# Computed substitution energy, change in volume per atom and distance to the site's neighbours for tellurium-doped crystals

The table gives the substitution energy, change in volume per atom and distance to the site's neighbours calculated for 7 tellurium-doped crystals. The calculations were performed with GPAW at the PBEsol level.

```
crystal      crystal structure                                                                defect  substitution energy (eV)  change in volume (%)  mean distance to neighbours (Å)
RbSr3AsSe2              P4/mmm                                            Te-doped, cell of 28 atoms                    -1.532                 1.579                             3.31
KI                        Immm  Te-doped, −2.25% biaxial strain in the (110) plane, cell of 32 atoms                     2.884                 0.592                             3.50
KCl                  rock salt                                            Te-doped, cell of 32 atoms                     4.051                 3.099                             3.31
Y2PCl3                  P4/mmm                                            Te-doped, cell of 24 atoms                    -0.881                 3.043                             2.95
SrLi4Se2Br2             P4/mmm                                            Te-doped, cell of 36 atoms                     0.855                 2.168                             2.64
BeSe               zinc blende                                            Te-doped, cell of 54 atoms                     1.180                 1.068                             2.36
Na3Bi                    Fm-3m                                            Te-doped, cell of 32 atoms                    -0.707                 0.832                             3.29
```

When the change in volume per atom is compared with the distance to the site's neighbours, no clear pattern emerges. Of all entries, Te-doped KCl shows the largest change in volume per atom (3.099 %) and Te-doped KI the smallest (0.592 %). Only neutral defects are treated here. Their energies are referenced to the pure elements, with which atoms are exchanged.